The following table covers 11 films that contain bismuth. The ionisation energy and electron affinity given there were calculated in GPAW 26.7.0 with PBEsol.

<table>
<tr><th>crystal</th><th>crystal structure</th><th>film</th><th>ionisation energy (eV)</th><th>electron affinity (eV)</th></tr>
<tr><td>Mg4GaBi(11-20)</td><td>R-3m</td><td>4.7 Å</td><td>3.712</td><td>3.535</td></tr>
<tr><td>GaInBiAs(11-20)</td><td>R3m</td><td>4.4 Å</td><td>4.748</td><td>3.700</td></tr>
<tr><td>MgTiNi2Bi2(11-20)</td><td>R3m</td><td>8.6 Å</td><td>4.189</td><td>4.095</td></tr>
<tr><td>Sr2Ca2Bi2O(100)</td><td>Imm2</td><td>4.8 Å</td><td>2.644</td><td>2.030</td></tr>
<tr><td>InBi(110)</td><td>zinc blende</td><td>11.9 Å</td><td>4.140</td><td>4.114</td></tr>
<tr><td>BiAs(11-20)</td><td>R3m</td><td>12.6 Å</td><td>4.548</td><td>4.489</td></tr>
<tr><td>Sc2BiSBrO3(101)</td><td>–</td><td>7 Å, S at the surface</td><td>6.527</td><td>3.643</td></tr>
<tr><td>GaInBi2(11-20)</td><td>P3m1</td><td>6.9 Å</td><td>4.500</td><td>4.244</td></tr>
<tr><td>KMg3Tl2Bi3(100)</td><td>–</td><td>7 Å, Tl at the surface</td><td>4.470</td><td>4.219</td></tr>
<tr><td>TlBiTeSe(11-20)</td><td>R3m</td><td>8.7 Å</td><td>4.564</td><td>3.785</td></tr>
<tr><td>Al2GaBi3(010)</td><td>Imm2</td><td>20.2 Å</td><td>4.254</td><td>4.164</td></tr>
</table>

In this table, the electron affinity and the ionisation energy do not appear to be related in any clear way. The electron affinity ranges from 2.030 eV for Sr2Ca2Bi2O(100) to 4.489 eV for BiAs(11-20). For GaInBiAs(11-20) and Sc2BiSBrO3(101), the electron affinity hardly differs (3.700 eV against 3.643 eV), while the ionisation energy differs clearly (4.748 eV against 6.527 eV).